Table: densities of states near the Fermi level of crystals that contain bismuth

For 10 crystals that contain bismuth, the densities of states near the Fermi level were calculated with r2SCAN+SOC using the unnamed code, and the results are collected in the table below. Before these calculations, all structures were relaxed using r2SCAN. Unlike the other columns, the mean atomic mass was not calculated. It is fixed by the formula of each crystal.

| crystal | structure | DOS within 0.2 eV of the Fermi level (states/eV per atom) | mean atomic mass (u) |
|---|---|---|---|
| Ti3Bi | P6_3/mmc | 1.5 | 88.15 |
| Pb4Bi2PN | Amm2 | 0.5 | 161.47 |
| Sc2BiP | P6_3/mmc | 0.5 | 82.47 |
| AgSnBi | R-3m | 0.3 | 145.19 |
| Ca4Bi2PN | Amm2 | 0.2 | 77.91 |
| InBiS2 | P2_1/m | 0.2 | 96.98 |
| TlBi | zinc blende | 0.2 | 206.68 |
| ScBiS2 | C2/c | 0.1 | 79.51 |
| GaIn2Bi3 | I-4m2 | 0.1 | 154.38 |
| GaIn4Bi2P3 | Imm2 | 0.0 | 103.99 |

Of the crystals in the table, Ti3Bi has the highest density of states near the Fermi level (1.5 states/eV per atom) and GaIn4Bi2P3 the lowest density of states near the Fermi level (0.0 states/eV per atom). Knowing the density of states near the Fermi level of a crystal in this table tells us little about its mean atomic mass. Averaged over the 3 crystals that contain indium, the density of states near the Fermi level is 0.1 states/eV per atom. The remaining crystals average 0.5 states/eV per atom.